**Calculated formation energy and bulk modulus of crystals of space group I4/mmm**

The table lists the calculated formation energy and bulk modulus of 13 crystals of space group I4/mmm. All values were obtained with r2SCAN in the unnamed code.

```
crystal   formation energy (eV/atom)  bulk modulus (GPa)
NbMo2                        -0.1160               239.6
Cr2Ga                         0.1271               208.6
Cr2Al                         0.0323               200.1
Nb2Au3                       -0.1478               178.6
NiSi2                         0.1083               145.6
Be12Pt                       -0.0961               137.5
Al6CuPt2                     -0.7185               127.7
Be12Ni                        0.0018               126.2
AlCu5Hg2                      0.0272               123.2
CuAgSn                        0.0964                77.2
La3TeS2                      -2.1572                71.4
Y2AlIn5                      -0.4942                61.8
Tl4Bi3Sb                      0.0361                39.5
```

The formation energy is highest for Cr2Ga, at 0.1271 eV/atom, and lowest for La3TeS2, at -2.1572 eV/atom. No consistent trend connects the bulk modulus with the formation energy here.